## Calculated Poisson's ratio, bulk modulus and elastic constant C11 for crystals of space group R3

The table below gives the Poisson's ratio, bulk modulus and elastic constant C11 of 18 crystals of space group R3, calculated with PET-OMat-S+D3(BJ) in UPET.

| crystal | Poisson's ratio | bulk modulus (GPa) | C11 (GPa) |
|---|---|---|---|
| Li2ZrWO6 | 0.2392 | 123 | 215.76 |
| In8As7P | 0.2987 | 55 | 88.62 |
| AlGa7As6P2 | 0.2278 | 69 | 131.04 |
| Li2ZrSO6 | 0.2272 | 154 | 277.11 |
| Y2GaN3 | 0.3593 | 125 | 177.97 |
| TiPbCl6 | 0.3122 | 13 | 25.73 |
| Hf3Si3N8 | 0.2749 | 154 | 238.16 |
| Sr2CaGa3Si3H3 | 0.1754 | 57 | 151.33 |
| AlGa4InAs6 | 0.2641 | 64 | 115.24 |
| Sc2AlN3 | 0.3200 | 151 | 250.11 |
| AlGa4InSb6 | 0.2773 | 48 | 83.83 |
| Si3Ge3N8 | 0.2706 | 224 | 414.14 |
| Sn3SeS5 | 0.2536 | 28 | 123.17 |
| Li2TaSbO6 | 0.2019 | 146 | 267.85 |
| Li2ZrSeO6 | 0.2378 | 140 | 252.84 |
| Hf3SeS5 | 0.2229 | 38 | 138.53 |
| SnPbCl6 | 0.3183 | 12 | 23.97 |
| Sr2CaGa3Sn3H3 | 0.2187 | 46 | 108.48 |

The elastic constant C11 ranges from 23.97 GPa for SnPbCl6 up to 414.14 GPa for Si3Ge3N8. There is a general tendency for the elastic constant C11 to be higher where the bulk modulus is higher, although the pattern is not strict. One departure from the trend involves In8As7P and Sn3SeS5. The bulk modulus is 55 GPa for In8As7P and 28 GPa for Sn3SeS5, whereas the elastic constant C11 is 88.62 GPa and 123.17 GPa respectively, so the elastic constant C11 of In8As7P is lower despite its higher bulk modulus. If the table is divided according to whether the crystals contain nitrogen, the 4 that do have a mean elastic constant C11 of 270.10 GPa and the rest 143.11 GPa.